Table of density, mean nearest-neighbour distance and minimum direct gap for crystals of space group P-62m

The following table holds calculated density, mean nearest-neighbour distance and minimum direct gap for 9 crystals of space group P-62m. The calculations used r2SCAN and were run in VASP 6.6.1.

```
crystal   density (g/cm³)  mean nearest-neighbour distance (Å)  minimum direct gap (eV)
Sr2H3NO6              3.6                               1.3408                    3.680
Y3CF5                 4.8                               2.2731                    1.638
Mg4PCl5               2.1                               2.4919                    3.445
NaS                   2.1                               2.4956                    2.095
Mg4PBr5               3.1                               2.5618                    2.791
K5LiS3                1.8                               2.8148                    2.123
K5AgS3                2.3                               2.8832                    1.615
K5NaSe3               2.3                               3.0741                    1.638
Cs5NaSe3              3.7                               3.2645                    1.581
```

The minimum direct gap and the mean nearest-neighbour distance mostly move in opposite directions: crystals with a larger minimum direct gap usually show a smaller mean nearest-neighbour distance. Compare Mg4PBr5 and Y3CF5: the first has the larger minimum direct gap, 2.791 eV against 1.638 eV, but its mean nearest-neighbour distance is larger, 2.5618 Å against 2.2731 Å. With 3.2645 Å, Cs5NaSe3 has the largest mean nearest-neighbour distance of all, while the mean nearest-neighbour distance of Sr2H3NO6, 1.3408 Å, is the smallest in the table.